Below are maximum atomic spin moment and density of states near the Fermi level of 12 point defects in crystals that contain cobalt. All values were calculated with AM05 in VASP 6.6.1. Relaxation of the structures was done earlier, with PBE.

```
crystal      crystal structure                                         defect  max. spin moment of an atom (μB)  DOS within 0.4 eV of the Fermi level (states/eV per atom)
CoNiCu2                     Cm                                       16.7% Pt                             1.704                                                        1.0
Co2NiRh                   Pmm2                                         25% Ru                             1.739                                                        1.4
CoSi2                 fluorite            Co-on-Si antisite, cell of 48 atoms                             0.853                                                        0.4
Fe2Co21B6                Fm-3m               B interstitial, cell of 30 atoms                             2.827                                                        1.0
Fe2CoNi3Pt2               C2/m                                         25% Zn                             2.914                                                        1.0
Co2SiO4                 spinel                     Ga-doped, cell of 28 atoms                             2.644                                                        0.6
CrCo2Si                Heusler                     Sn-doped, cell of 32 atoms                             2.151                                                        0.8
Fe3CoNiPd                 Amm2                                         25% Pt                             2.803                                                        1.0
CoNiGe2                 Pmc2_1  25% Fe, +2% biaxial strain in the (100) plane                             0.992                                                        0.5
TiNbCo4                  F-43m                     Ru-doped, cell of 24 atoms                             0.440                                                        1.5
MnFe6Co                 P4/mmm                     Ir-doped, cell of 32 atoms                             2.358                                                        1.0
FeCo6Pt7                P4/mmm                                       14.3% Pb                             3.005                                                        1.3
```

Of all entries, Ru-doped TiNbCo4 has the highest density of states near the Fermi level, 1.5 states/eV per atom, and the Co-on-Si antisite in CoSi2 the lowest density of states near the Fermi level, 0.4 states/eV per atom. No clear relation between density of states near the Fermi level and maximum atomic spin moment shows in this table. Mean density of states near the Fermi level: 0.6 states/eV per atom for the 3 crystals that contain silicon, 1.1 states/eV per atom for the others.